Using the unnamed code with PBE, the elastic constant C12 and formation energy were calculated for each of 8 crystals that contain manganese, and the table records the results.

```
crystal,structure,C12 (GPa),formation energy (eV/atom)
Ba2MnHgS4,P4/mmm,3.8,-1.220
MnHgS2,P-4m2,36.1,-0.350
Mn3GaC,Pm-3m,100.1,-0.164
MnFeNi6,Fm-3m,146.7,-0.112
MnNi2Sn,Heusler,134.5,-0.161
Li2MnCoP2,P-4m2,45.7,-0.686
MnCo2Si,Heusler,172.7,-0.444
MnSe2,Fd-3m,23.2,-0.478
```

Crystals with a higher formation energy mostly had a higher elastic constant C12 as well, though the tendency was not strict. Comparing Mn3GaC with MnCo2Si gave a counterexample. The formation energy of Mn3GaC, -0.164 eV/atom, was higher than that of MnCo2Si, -0.444 eV/atom, whereas its elastic constant C12, 100.1 GPa, was lower than the 172.7 GPa found for MnCo2Si. The highest formation energy in the table belonged to MnFeNi6, at -0.112 eV/atom, while Ba2MnHgS4 had the lowest formation energy, at -1.220 eV/atom.